Crystals that contain hafnium: calculated density of states near the Fermi level and formation energy

The table lists the density of states near the Fermi level and formation energy of 10 crystals that contain hafnium, calculated with PBEsol in GPAW 26.7.0. The column of mean atomic mass is determined by the formula, not by the calculations.

\begin{tabular}{lrrrr}
\hline
crystal & structure & DOS within 0.2 eV of the Fermi level (states/eV per atom) & formation energy (eV/atom) & mean atomic mass (u) \\
\hline
HfCoNi2Si4 & Pm & 0.46 & -0.5235 & 58 \\
HfTiS4 & R-3m & 0.41 & -1.1889 & 59 \\
HfNbB2 & Pmn2\_1 & 0.34 & -0.8202 & 73 \\
Ca2Hf2SnCl5 & Immm & 0.32 & -1.4212 & 73 \\
HfVWC3 & P3m1 & 0.46 & -0.4340 & 75 \\
Hf2TaC3 & Immm & 0.23 & -0.9226 & 96 \\
HfAl & Cmcm & 0.59 & -0.4059 & 103 \\
HfNiMo & Imma & 1.10 & -0.2142 & 111 \\
Hf3Bi2S3 & P-62m & 0.24 & -0.8594 & 131 \\
Hf3Nb2 & P3m1 & 1.34 & 0.2029 & 144 \\
\hline
\end{tabular}

The formation energy mostly increases together with the density of states near the Fermi level. Compared with Hf3Bi2S3, HfTiS4 has a higher density of states near the Fermi level (0.41 states/eV per atom against 0.24 states/eV per atom) but a lower formation energy (−1.1889 eV/atom against −0.8594 eV/atom), contrary to the trend.